For 11 crystals of space group P6_3mc that contain sulfur, the lattice parameters a given here were obtained from SevenNet-l3i5 calculations carried out with SevenNet. The column of mean atomic masses is taken from the formulas and does not come from the calculations.

```
crystal  mean atomic mass (u)  a (Å)
MgS                     28.18   4.04
CuS                     47.80   3.67
HgS                    116.33   4.25
CuCSN                   30.41   3.84
Zn2SeS                  60.45   3.96
Hg2SeS                 128.05   4.34
Zn3SeS2                 56.54   3.92
MgCd2S3                 57.55   4.15
CdS                     72.23   4.20
ZnS                     48.72   3.85
Mg2SeS                  39.91   4.14
```

In general, a larger lattice parameter a goes along with a higher mean atomic mass in this set. The tendency does not hold for every pair. MgS has the larger lattice parameter a (4.04 Å against 3.67 Å for CuS), yet its mean atomic mass of 28.18 u is lower than that of CuS, at 47.80 u.